Below, the band gaps of 7 crystals of space group Immm are shown. These values were obtained from HSE06 calculations in the unnamed code. The crystal structures were relaxed beforehand with r2SCAN. This is a different method. No calculation gives the mean atomic mass. It is read from the formula.

| crystal | mean atomic mass (u) | band gap (eV) |
|---|---|---|
| Lu2Se3 | 117.37 | 1.982 |
| In2Se3 | 93.31 | 0.660 |
| Zr4HfSe10 | 88.87 | 0.000 |
| Sc2Se3 | 65.37 | 1.450 |
| SrCd2O3 | 60.07 | 1.326 |
| Zr4HfS10 | 57.60 | 0.529 |
| Zr4HfO10 | 46.89 | 5.017 |

A clear link between mean atomic mass and band gap is not seen here. Of all entries, the band gap of Zr4HfO10 is largest (5.017 eV). That of Zr4HfSe10 is smallest (0.000 eV). Down one group, with all else kept, the band gap falls step by step: Zr4HfO10 5.017 eV, Zr4HfS10 0.529 eV, Zr4HfSe10 0.000 eV.